Results for crystals that contain arsenic: band gaps

This table lists the band gaps of 9 crystals that contain arsenic, calculated with B3PW91 in PySCF 2.15.1. These calculations start from structures that were relaxed with PBEsol beforehand. The mean atomic mass is taken from the formula rather than from the calculations.

```
crystal,mean atomic mass (u),band gap (eV)
Tl3AsSe3 (R3m),132.1,1.19
OsAs2 (Pnnm),113.4,1.76
BaAgAs (P6_3/mmc),106.7,0.94
In4SbAs3 (P-43m),100.7,0.00
Al2SbAs (P3m1),62.7,1.36
AlInAsP (Cc),61.9,2.47
BAs (zinc blende),42.9,2.36
KNa2As (Heusler),40.0,1.82
Al3AsP2 (I-4m2),36.3,2.68
```

Crystals with a higher mean atomic mass tend to have a smaller band gap. Tl3AsSe3 doesn't follow this tendency: its mean atomic mass is higher than that of In4SbAs3 (132.1 u against 100.7 u), yet its band gap is larger (1.19 eV against 0.00 eV). AlInAsP and KNa2As also go against the trend. AlInAsP has the higher mean atomic mass (61.9 u against 40.0 u), yet its band gap is larger (2.47 eV against 1.82 eV). The 3 crystals that contain aluminium have a mean band gap of 2.17 eV, the others one of 1.34 eV. With a mean atomic mass of 62.7 u for Al2SbAs and 61.9 u for AlInAsP, the two are almost level, yet their values of band gap differ clearly, at 1.36 eV and 2.47 eV. Al3AsP2 comes out on top for band gap with 2.68 eV, while In4SbAs3 sits at the bottom with 0.00 eV.